With PBE+U in VASP, the maximum atomic spin moments were calculated for 10 crystals of space group Imma. The results are listed in the table. The mean atomic mass was not calculated here. It is given by the chemical formula alone.

```
crystal    max. spin moment of an atom (μB)  mean atomic mass (u)
NaMnZn2F7                              4.70                  31.1
CsMnPtF5                               4.66                  59.7
RbMnPdF5                               4.64                  42.7
ScMn2O4                                4.56                  31.3
RbCdFeF6                               4.41                  40.9
Li2FePdF7                              4.40                  28.1
CrCoAg2F7                              2.94                  41.8
CsCoPdF5                               2.78                  49.2
KCoPdF5                                2.77                  37.4
RbCoPdF5                               2.77                  43.2
```

In this table, no clear relation is seen between maximum atomic spin moment and mean atomic mass. A mean maximum atomic spin moment of 2.81 μB is obtained for the 4 crystals that contain cobalt. The remaining crystals give 4.56 μB.